Calculated surface energy, minimum direct gap, electron affinity and mean nearest-neighbour distance of films that contain oxygen

Each row gives the calculated surface energy, minimum direct gap, electron affinity and mean nearest-neighbour distance for one of 6 films that contain oxygen. The calculations used PBE, run in the unnamed code.

| crystal | crystal structure | film | surface energy (J/m²) | minimum direct gap (eV) | electron affinity (eV) | mean nearest-neighbour distance (Å) |
|---|---|---|---|---|---|---|
| In2O3(0001) | R-3c | 14.8 Å | 1.0 | 1.2 | 5.15 | 2.118 |
| SnO2(0001) | P3_221 | 6.4 Å | 0.8 | 1.5 | 6.56 | 2.000 |
| In2MoO6(001) | P4_2/mnm | 14.4 Å | 1.1 | 1.1 | 3.58 | 1.976 |
| ZnO(10-10) | wurtzite | 14.2 Å | 0.8 | 0.8 | 4.95 | 1.952 |
| NaNbO3(10-11) | R-3 | 4.5 Å | 0.5 | 3.9 | 2.57 | 1.939 |
| Li2GeO3(100) | Cmc2_1 | 9.7 Å | 0.5 | 3.7 | 2.57 | 1.809 |

- The minimum direct gap and the surface energy broadly move in opposite directions across the table.
- Compare In2O3(0001) and ZnO(10-10). The minimum direct gap is larger for In2O3(0001) (1.2 eV) than for ZnO(10-10) (0.8 eV), while the surface energy is higher for In2O3(0001) (1.0 J/m²) than for ZnO(10-10) (0.8 J/m²).
- NaNbO3(10-11) shows the largest minimum direct gap of the set, 3.9 eV, and ZnO(10-10) the smallest, 0.8 eV.